Results for crystals of space group C2/m: density of states near the Fermi level, mean nearest-neighbour distance and band gap

This entry records the density of states near the Fermi level, mean nearest-neighbour distance and band gap of 13 crystals of space group C2/m. The values came from r2SCAN calculations run in the unnamed code.

| crystal | DOS within 0.2 eV of the Fermi level (states/eV per atom) | mean nearest-neighbour distance (Å) | band gap (eV) |
|---|---|---|---|
| Ta4NbMo | 0.99 | 2.7826 | 0.000 |
| Ba2PbBiO6 | 0.09 | 2.2854 | 0.000 |
| Si4C | 0.06 | 2.0362 | 0.000 |
| TaNb4Ru5 | 0.67 | 2.6426 | 0.000 |
| CoGe | 0.49 | 2.3715 | 0.000 |
| Ta2Cl | 0.65 | 2.6082 | 0.000 |
| Zr2V2WMo | 1.09 | 2.7741 | 0.000 |
| Fe3Ni2 | 0.82 | 2.4185 | 0.000 |
| Hf2V2CN3 | 0.49 | 2.0769 | 0.000 |
| BaCa5 | 1.17 | 3.9649 | 0.000 |
| Ni3Sn2Sb2 | 0.40 | 2.5679 | 0.000 |
| ZrHfCo4Si4 | 0.43 | 2.3480 | 0.000 |
| Cu3AuSn4 | 0.30 | 2.6037 | 0.000 |

A higher density of states near the Fermi level tended to go with a larger mean nearest-neighbour distance in this table. One case ran the other way: Hf2V2CN3, with the higher density of states near the Fermi level (0.49 states/eV per atom against 0.30 states/eV per atom for Cu3AuSn4), had a mean nearest-neighbour distance of 2.0769 Å, smaller than the 2.6037 Å of Cu3AuSn4. The mean nearest-neighbour distance was largest for BaCa5 (3.9649 Å) and smallest for Si4C (2.0362 Å).